Calculated linear thermal expansion coefficient at 300 K and maximum zone-centre phonon frequency without LO shift of crystals of two elements

For 15 crystals of two elements, the linear thermal expansion coefficient at 300 K and maximum zone-centre phonon frequency without LO shift were calculated with PET-OMAD-S in UPET and are given in the table.

```
crystal              linear thermal expansion at 300 K (×10⁻⁶/K)  max. phonon at Γ, no LO shift (cm⁻¹)
SrH2 (Pnma)                                                   18                               1042.95
OsP4 (P2_1/c)                                                  6                                504.34
PtP2 (Pa-3)                                                    5                                489.07
ZrSi2 (Cmcm)                                                   9                                436.54
HfSi (Cmcm)                                                    9                                399.22
TaSi2 (P6_222)                                                 8                                395.78
Al3Pt5 (Cmmm)                                                 11                                366.07
HfNi2 (cubic Laves)                                           11                                348.99
LiF (rock salt)                                               33                                287.51
HfSe2 (P2_1/c)                                                 4                                235.82
IrMo (Pmma)                                                    6                                233.11
In2Ru (Fddd)                                                  13                                222.59
NbRh3 (Cu3Au type)                                             9                                214.06
TiPd3 (Cu3Au type)                                            12                                209.92
InSb (wurtzite)                                               −1                                173.78
```

Sorting by the linear thermal expansion coefficient at 300 K gives no clear order in the maximum zone-centre phonon frequency without LO shift. Among these crystals, the linear thermal expansion coefficient at 300 K is largest for LiF (33 ×10⁻⁶/K) and smallest for InSb (-1 ×10⁻⁶/K).